# Calculated longitudinal speed of sound and Fermi velocity for a set of crystals that contain aluminium

Below are 11 crystals that contain aluminium with their longitudinal speed of sound and Fermi velocity. The values were calculated with PBEsol, using VASP 6.6.1.

| crystal | structure | longitudinal speed of sound (km/s) | mean Fermi velocity (×10⁵ m/s) |
|---|---|---|---|
| TiAl2Rh | P4/mmm | 6.538 | 3.8 |
| ScAlCu2 | Heusler | 5.745 | 5.6 |
| Nb2AlCu | Pmmm | 5.708 | 3.9 |
| NbAlIr2 | P4/mmm | 5.605 | 6.7 |
| Li2AlRh | F-43m | 5.563 | 7.9 |
| AlNiCuIr | Pmmm | 5.343 | 3.8 |
| AlGaCu | half-Heusler | 5.233 | 11.7 |
| Al2SbAs | P-4m2 | 5.148 | 9.3 |
| Li2AlAg | F-43m | 4.859 | 10.0 |
| AlAg | P-3m1 | 4.468 | 8.6 |
| Al2Cd | Immm | 4.242 | 12.6 |

On the whole, the longitudinal speed of sound is lower where the Fermi velocity is higher. An exception is AlGaCu: its Fermi velocity is higher than that of AlAg (11.7 ×10⁵ m/s against 8.6 ×10⁵ m/s), yet its longitudinal speed of sound is higher (5.233 km/s against 4.468 km/s). The longitudinal speed of sound ranges from 4.242 km/s for Al2Cd to 6.538 km/s for TiAl2Rh.